Here we look at 9 crystals of three elements. Their effective electron mass and minimum direct gap were calculated in GPAW 26.7.0 with PBE+D3(BJ), and the table below shows the results. Before these calculations, all structures were relaxed with a different method, r2SCAN. The mean atomic mass in the table is not a result of the calculations, since it follows directly from the chemical formula.

```
crystal,electron mass (mₑ),mean atomic mass (u),minimum direct gap (eV)
MgSb2O6 (Cmmm),0.2,40.4,0.398
In4BP5 (Cm),0.3,62.5,0.683
CuBiBr4 (R-3m),0.5,98.7,0.729
CuBiF4 (R-3m),1.0,58.1,0.875
LiAuCl2 (R-3m),0.4,68.7,1.499
LiBiI4 (Imma),0.4,120.6,1.816
LiCuCl2 (R-3m),0.4,35.3,2.105
LiAgCl2 (R-3m),0.4,46.4,2.931
Rb2ICl (P4/mmm),0.3,83.3,3.547
```

Of all the crystals here, Rb2ICl has the largest minimum direct gap (3.547 eV), while MgSb2O6 has the smallest (0.398 eV). A plot of the minimum direct gap against the effective electron mass would show the points scattered without a clear trend.